**Table of elastic constant C11, Young's modulus and volume per atom for crystals of space group P-6m2**

We calculated the elastic constant C11, Young's modulus and volume per atom of 10 crystals of space group P-6m2 with MACE-MPA-0 in MACE. The table collects the results.

| crystal | C11 (GPa) | Young's modulus (GPa) | volume per atom (Å³) |
|---|---|---|---|
| TaMoC2 | 539.5 | 306.9 | 10.954 |
| ZrTaN2 | 515.7 | 385.8 | 11.362 |
| HfCo6Si2Ge4 | 294.8 | 238.9 | 12.899 |
| ScAlGa2O6 | 257.9 | 153.2 | 10.912 |
| Y2GaInO6 | 221.7 | 166.6 | 13.734 |
| ZnIn2GeO6 | 213.4 | 107.4 | 12.502 |
| Sc2CoSnO6 | 203.1 | 100.4 | 12.416 |
| La2ZnGaNi8 | 178.8 | 134.1 | 14.994 |
| Al9Ni | 121.1 | 53.8 | 15.691 |
| BaCdPt | 73.2 | 34.4 | 29.482 |

A higher elastic constant C11 mostly goes with a higher Young's modulus. Compared with ZrTaN2, TaMoC2 has the higher elastic constant C11 (539.5 GPa against 515.7 GPa), yet its Young's modulus is lower, at 306.9 GPa against 385.8 GPa. TaMoC2 has the highest elastic constant C11 in the table (539.5 GPa), and BaCdPt has the lowest elastic constant C11 (73.2 GPa).